# Minimum direct gap, surface energy, ionisation energy and electron affinity in films with (100) faces

Here we look at 8 films with (100) faces. The table shows their minimum direct gap, surface energy, ionisation energy and electron affinity. We calculated these values with r2SCAN, using GPAW.

| crystal | crystal structure | film | minimum direct gap (eV) | surface energy (J/m²) | ionisation energy (eV) | electron affinity (eV) |
|---|---|---|---|---|---|---|
| NaSbO3(100) | Pnma | 11.0 Å | 1.583 | 1.438 | 6.5 | 4.96 |
| HfGeO4(100) | Cmmm | 9.7 Å | 1.194 | 1.240 | 8.0 | 6.82 |
| AlInP2(100) | P-4m2 | 6.0 Å | 1.014 | 0.914 | 5.5 | 4.79 |
| AlGa2Sb2As(100) | Imm2 | 6.4 Å | 0.624 | 0.673 | 4.9 | 4.73 |
| Al2GaSb2As(100) | Imm2 | 10.7 Å | 1.325 | 0.640 | 5.2 | 4.20 |
| Al2CuAsSe2(100) | I-4m2 | 3.9 Å | 1.210 | 0.518 | 4.9 | 3.69 |
| CdHgS2(100) | Pca2_1 | 7.2 Å | 1.673 | 0.294 | 6.0 | 4.37 |
| CsAuO(100) | Cmcm | 8.7 Å | 1.461 | 0.258 | 3.0 | 1.55 |

There is a tendency in the table. Crystals with a higher surface energy generally show a larger electron affinity. It holds for most crystals, but not necessarily for all. The trend has exceptions, and NaSbO3(100) and HfGeO4(100) are one example. NaSbO3(100) has a higher surface energy than HfGeO4(100) (1.438 J/m² versus 1.240 J/m²). Still, the electron affinity of NaSbO3(100) is smaller (4.96 eV versus 6.82 eV). Let us start with the electron affinity. HfGeO4(100) has the largest electron affinity in the table, at 6.82 eV. CsAuO(100) has the smallest, at 1.55 eV.